We report the work function and density of states near the Fermi level of 9 films that contain tellurium. All values were obtained from PBEsol calculations performed with CP2K.

| crystal | crystal structure | film | work function (eV) | DOS within 0.2 eV of the Fermi level (states/eV per atom) |
|---|---|---|---|---|
| NiCuTe2(10-10) | – | 7 Å, Te at the surface | 4.695 | 0.86 |
| Pd4As4TeSe3(110) | – | 9 Å, Te at the surface | 4.647 | 0.47 |
| PdTe(11-20) | NiAs type | 12.5 Å | 4.732 | 0.47 |
| PtTeSe(11-20) | P3m1 | 5.9 Å | 5.083 | 0.35 |
| Hf5Si2Ge3Te5(100) | – | 10 Å, Si at the surface | 4.391 | 0.34 |
| Hf5Ge3Pb2Te5(100) | – | 10 Å, Pb at the surface | 4.180 | 0.34 |
| PdTeSe(11-20) | P3m1 | 9.8 Å | 4.601 | 0.33 |
| HfGeTe(100) | – | 10 Å, Ge at the surface | 4.324 | 0.32 |
| CdPbTe2(11-20) | R-3m | 6.6 Å | 4.201 | 0.30 |

Of all entries, PtTeSe(11-20) shows the largest work function, 5.083 eV, whereas the work function of Hf5Ge3Pb2Te5(100), 4.180 eV, is the smallest. A larger work function is, for the most part, accompanied by a higher density of states near the Fermi level. This tendency is not without exceptions. Although PtTeSe(11-20) has the larger work function (5.083 eV against 4.695 eV for NiCuTe2(10-10)), its density of states near the Fermi level of 0.35 states/eV per atom is lower than that of NiCuTe2(10-10), 0.86 states/eV per atom.